All 8 point defects in crystals that contain aluminium in the table were run with PBE in VASP, and the columns give maximum gap near the Fermi level and defect formation energy.

| crystal | crystal structure | defect | max. gap near the Fermi level (eV) | defect formation energy (eV) |
|---|---|---|---|---|
| Al4InAs2P3 | R3m | P vacancy (next to 3 Al and 1 In), cell of 29 atoms | 0.21 | 3.661 |
| GaAlP2 | P3m1 | Al vacancy, cell of 35 atoms | 1.27 | 4.872 |
| Zn3AlGaO6 | R3m | O vacancy (site 6 of 6), cell of 32 atoms | 1.53 | 4.301 |
| Al2In2AsP3 | Amm2 | As-on-Al antisite (next to 4 P), cell of 32 atoms | 0.50 | 2.443 |
| Al5GaN6 | P31m | Ga-on-N antisite (site 1 of 3), cell of 36 atoms | 1.75 | 9.782 |
| AlInO3 | R3c | In-on-Al antisite, cell of 40 atoms | 2.28 | 4.412 |
| Sc2AlN3 | Immm | Al-on-Sc antisite, cell of 30 atoms | 0.70 | 1.627 |
| ScAl2InO6 | R3 | Al-on-Sc antisite, cell of 40 atoms | 3.29 | 1.642 |

Maximum gap near the Fermi level and defect formation energy show no clear relation here. The largest maximum gap near the Fermi level in the table belongs to the Al-on-Sc antisite in ScAl2InO6 at 3.29 eV, and the smallest to the P vacancy in Al4InAs2P3 at 0.21 eV. All defects here are neutral, with energies given for atoms exchanged with the pure elements.